The table lists band gap, density and volume per atom for 15 crystals of three elements, all calculated with PW91 in SIESTA 5.4.2.

```
crystal	band gap (eV)	density (g/cm³)	volume per atom (Å³)
Al3Sb2P (I-4m2)	0.87	3.623	27.150
ZnCdSe2 (R3m)	0.70	5.197	26.817
LiLa3Ag4 (Im-3m)	0.00	6.979	25.433
Mg5SeS4 (R3m)	2.71	2.241	24.361
TaNbBi2 (Imm2)	0.00	12.137	23.664
Ga2InP3 (Cmc2_1)	0.93	4.186	22.954
Sr2Cd5Pd5 (P-6m2)	0.00	8.119	21.636
InCuO (Cmme)	0.00	5.966	18.034
Mg3CdO4 (P3m1)	1.20	3.831	13.508
Mg3CdO4 (Pm)	1.70	3.839	13.480
LaScO3 (I4/mcm)	3.31	5.763	13.361
HfNb2N3 (I4/mmm)	0.00	9.961	11.289
ZrMoN2 (R-3m)	0.00	7.983	11.190
NbMoN2 (P-6m2)	0.00	8.551	10.528
LiBO2 (P2_1/c)	5.43	2.126	9.716
```

Averaged over the 5 crystals that contain oxygen, the band gap was 2.33 eV. For the rest it was 0.52 eV. In most pairs of crystals, the one with the higher density had the smaller band gap. The comparison of LaScO3 with Al3Sb2P ran the other way. With 5.763 g/cm³ against 3.623 g/cm³, LaScO3 had the higher density, yet its band gap of 3.31 eV was larger than the 0.87 eV of Al3Sb2P.